The table below lists the calculated density of states near the Fermi level, change in volume per atom and distance to the site's neighbours of 13 point defects in crystals that contain germanium. All values were obtained with PBE in CP2K 2026.2.

| crystal | crystal structure | defect | DOS within 0.4 eV of the Fermi level (states/eV per atom) | change in volume (%) | mean distance to neighbours (Å) |
|---|---|---|---|---|---|
| ZnGeSb2 | P-4m2 | Hg-doped, cell of 32 atoms | 0.428 | 0.77 | 3.09 |
| HfTiGe2 | Amm2 | 25% Zr | 0.530 | 0.18 | 3.02 |
| Ti3NbSi2Ge2 | Pmmm | 25% Sb | 0.595 | 4.55 | 2.94 |
| Pt3Ge2 | Cmcm | 25% Bi | 0.406 | 7.56 | 2.83 |
| Hf3Ge2 | P4/mbm | Al-doped, cell of 30 atoms | 0.664 | 0.29 | 2.81 |
| Si3GeSn4 | Pm | 12.5% Sb | 0.208 | 0.98 | 2.76 |
| WSiGe | P4/mmm | 12.5% Zn | 0.273 | 0.60 | 2.69 |
| W3MoSi6Ge2 | Imm2 | 16.7% Zn | 0.330 | 1.43 | 2.68 |
| Si2Ge3Sn5 | Cm | 11.1% Al | 0.134 | 0.03 | 2.61 |
| Si3Ge3Sn4 | Imm2 | 12.5% Al | 0.110 | −2.26 | 2.60 |
| SiGe2Pb | R3m | Al-doped, cell of 28 atoms | 0.169 | 0.22 | 2.56 |
| Si3Ge2SnC2 | R3m | 25% P | 0.168 | 6.99 | 2.30 |
| Si2GeC | Pmn2_1 | 12.5% B | 0.094 | 1.04 | 2.01 |

The distance to the site's neighbours and the density of states near the Fermi level largely move together, so a larger distance to the site's neighbours mostly comes with a higher density of states near the Fermi level. The trend does not hold for Hg-doped ZnGeSb2 and Al-doped Hf3Ge2. Although the distance to the site's neighbours of Hg-doped ZnGeSb2, 3.09 Å, is larger than that of Al-doped Hf3Ge2, 2.81 Å, its density of states near the Fermi level is lower, at 0.428 states/eV per atom against 0.664 states/eV per atom. The same kind of exception also appears for Si3GeSn4 with 12.5% Sb and W3MoSi6Ge2 with 16.7% Zn, where the larger distance to the site's neighbours belongs to Si3GeSn4 with 12.5% Sb (2.76 Å against 2.68 Å) and yet the density of states near the Fermi level of Si3GeSn4 with 12.5% Sb is lower, at 0.208 states/eV per atom compared with 0.330 states/eV per atom for W3MoSi6Ge2 with 16.7% Zn. For the 9 crystals that contain silicon, the mean distance to the site's neighbours comes to 2.57 Å, against 2.94 Å for all others. Pt3Ge2 with 25% Bi and Al-doped Hf3Ge2 have nearly the same distance to the site's neighbours (2.83 Å and 2.81 Å), but their density of states near the Fermi level differs clearly, at 0.406 states/eV per atom and 0.664 states/eV per atom.